For 9 crystals of space group Cm, the mean nearest-neighbour distance, minimum direct gap, effective hole mass and density were calculated with PBEsol using VASP, and the results are given below.

```
crystal     mean nearest-neighbour distance (Å)  minimum direct gap (eV)  hole mass (mₑ)  density (g/cm³)
CaMg2CdO4                                2.0272                    1.929           2.478            3.853
Al5InAs5P                                2.4356                    1.435           0.227            3.900
Al2InSb2As                               2.5700                    0.527           0.121            4.711
YGa2N3                                   1.9877                    1.278           2.381            5.598
Ga4Te2SeS                                2.5417                    0.752           0.236            5.601
Zn5Te4Se                                 2.5563                    1.081           0.194            5.684
GaSb2N3                                  1.9882                    0.879           0.746            6.040
Zn5HgTe5S                                2.5543                    0.461           0.171            6.055
Cu5Ag3O4                                 1.8859                    0.331           0.649            6.922
```

The largest mean nearest-neighbour distance in the table belongs to Al2InSb2As (2.5700 Å), the smallest to Cu5Ag3O4 (1.8859 Å). In this table, the effective hole mass tends to fall as the mean nearest-neighbour distance rises. CaMg2CdO4 has a larger mean nearest-neighbour distance than Cu5Ag3O4 (2.0272 Å against 1.8859 Å), yet its effective hole mass is larger: 2.478 mₑ against 0.649 mₑ.